**Computed band gap, ionisation energy and electron affinity for a set of films with (11-20) faces**

The table below lists the band gap, ionisation energy and electron affinity of 10 films with (11-20) faces, calculated with HSE06 in VASP. These calculations were performed on structures relaxed earlier with PBEsol.

| crystal | crystal structure | film | band gap (eV) | ionisation energy (eV) | electron affinity (eV) |
|---|---|---|---|---|---|
| YScAlN3(11-20) | P3m1 | 4.8 Å | 1.5 | 3.853 | 2.396 |
| SiGe3(11-20) | P3m1 | 9.9 Å, H-capped | 1.8 | 4.923 | 3.124 |
| Li2SnN2(11-20) | P-3m1 | 8.1 Å | 1.7 | 4.969 | 3.308 |
| In2AsP(11-20) | R3m | 4.2 Å | 2.3 | 5.619 | 3.315 |
| Cd2AsCl(11-20) | P3m1 | 4.4 Å | 2.6 | 5.955 | 3.405 |
| GaInAs2(11-20) | P3m1 | 8.3 Å | 1.9 | 5.495 | 3.562 |
| AlP(11-20) | wurtzite | 9.7 Å | 2.6 | 6.294 | 3.687 |
| AlGaInAs3(11-20) | P3m1 | 8.2 Å | 1.7 | 5.507 | 3.781 |
| AlGa2As3(11-20) | P3m1 | 8.0 Å | 1.7 | 5.543 | 3.864 |
| Al5As2P3(11-20) | R3m | 7.9 Å | 1.9 | 6.061 | 4.124 |

The data suggest that the electron affinity is generally larger in crystals whose ionisation energy is higher. An exception is Cd2AsCl(11-20): its ionisation energy (5.955 eV) is higher than that of AlGaInAs3(11-20) (5.507 eV), yet its electron affinity (3.405 eV) is smaller than that of AlGaInAs3(11-20) (3.781 eV). The trend is also broken by In2AsP(11-20) relative to GaInAs2(11-20): despite a higher ionisation energy (5.619 eV versus 5.495 eV), In2AsP(11-20) shows an electron affinity of 3.315 eV, which is smaller than the 3.562 eV of GaInAs2(11-20).